### Crystals of space group Cmmm that contain oxygen: lattice parameter a, density and band gap

Below are 6 crystals of space group Cmmm that contain oxygen. For each one, the table shows the lattice parameter a, density and band gap that come out of our MS2 calculations in VASP 6.6.1.

| crystal | a (Å) | density (g/cm³) | band gap (eV) |
|---|---|---|---|
| HfSnO4 | 6.77 | 8.2 | 2.73 |
| HfGeO4 | 6.51 | 7.9 | 1.89 |
| ZrHfO4 | 6.83 | 7.3 | 3.94 |
| BaSr2Ru3O9 | 5.60 | 6.8 | 0.00 |
| GeSnO4 | 6.46 | 6.5 | 1.30 |
| SiGeO4 | 6.06 | 5.3 | 3.39 |

- Of all these crystals, BaSr2Ru3O9 shows the smallest band gap at 0.00 eV, while ZrHfO4 reaches 3.94 eV, the largest band gap here.
- Band gap and lattice parameter a tend to move together here: a larger band gap usually comes with a larger lattice parameter a.
- Take SiGeO4 and HfGeO4. The band gap of SiGeO4 is larger, 3.39 eV against 1.89 eV, but its lattice parameter a, 6.06 Å, is smaller than that of HfGeO4, 6.51 Å.
- We get a mean band gap of 2.85 eV for the 3 crystals that contain hafnium and 1.56 eV for all the others.